The formation energy, mean nearest-neighbour distance and density of states near the Fermi level of crystals of three elements from calculation

For 9 crystals of three elements, the table gives the formation energy, mean nearest-neighbour distance and density of states near the Fermi level as calculated with PBEsol in the unnamed plane-wave code. Mean atomic masses are taken from the formulas, not from the calculations.

```
crystal   structure  formation energy (eV/atom)  mean nearest-neighbour distance (Å)  mean atomic mass (u)  DOS within 0.2 eV of the Fermi level (states/eV per atom)
ZrNbC2         R-3m                       −0.81                               2.2589                  52.0                                                       0.32
TaVC2         P-3m1                       −0.25                               2.1583                  64.0                                                       0.56
TiTaC           R3m                       −0.64                               2.1163                  80.3                                                       0.67
NiPd2Sn      P4/mmm                       −0.40                               2.7472                  97.6                                                       0.47
CrPd3Rh5       Imm2                        0.00                               2.6187                  98.4                                                       1.14
HfMoSi         Ima2                       −0.59                               2.5958                 100.8                                                       0.56
ScZnPt         Cmcm                       −0.93                               2.6620                 101.8                                                       0.49
CoNiW2         Pmmm                        0.02                               2.6173                 121.3                                                       0.68
PtRu2W      Heusler                        0.20                               2.6615                 145.3                                                       1.03
```

In the table, the highest density of states near the Fermi level belongs to CrPd3Rh5 (1.14 states/eV per atom) and the lowest density of states near the Fermi level to ZrNbC2 (0.32 states/eV per atom). A higher density of states near the Fermi level mostly goes with a higher formation energy. Against this tendency, TiTaC has a higher density of states near the Fermi level than NiPd2Sn (0.67 states/eV per atom and 0.47 states/eV per atom) and still a lower formation energy (−0.64 eV/atom and −0.40 eV/atom). With almost equal density of states near the Fermi level (0.67 states/eV per atom vs. 0.68 states/eV per atom), TiTaC and CoNiW2 still differ clearly in formation energy (−0.64 eV/atom vs. 0.02 eV/atom).